## Point defects in crystals that contain vanadium and their distance to the site's neighbours and change in volume per atom

This table covers 7 point defects in crystals that contain vanadium. Their distance to the site's neighbours and change in volume per atom were calculated with PBE using VASP 6.6.1.

| crystal | crystal structure | defect | mean distance to neighbours (Å) | change in volume (%) |
|---|---|---|---|---|
| VB2 | P6/mmm | P-doped, cell of 24 atoms | 1.87 | 4.19 |
| VAlO3 | R3c | Sn-doped, cell of 40 atoms | 2.08 | 1.92 |
| V2CoNiSi2 | P-4m2 | Ta-doped, cell of 24 atoms | 2.63 | 1.72 |
| NbV2WSi8 | Pmmm | Ti-doped, cell of 24 atoms | 2.63 | 1.27 |
| VSi2 | P6_422 | 11.1% Ti | 2.62 | 1.14 |
| VW | Cmmm | 6.25% Ti | 2.72 | 0.52 |
| ZrV2 | cubic Laves | 12.5% Ti | 3.02 | -1.11 |

- In this set the distance to the site's neighbours is largest for ZrV2 with 12.5% Ti (3.02 Å) and smallest for P-doped VB2 (1.87 Å).
- In most cases, a crystal whose change in volume per atom is larger has a smaller distance to the site's neighbours.
- Compared with VSi2 with 11.1% Ti, Ta-doped V2CoNiSi2 has a larger change in volume per atom, 1.72 % against 1.14 %. Even so, its distance to the site's neighbours of 2.63 Å is larger than that of VSi2 with 11.1% Ti, 2.62 Å.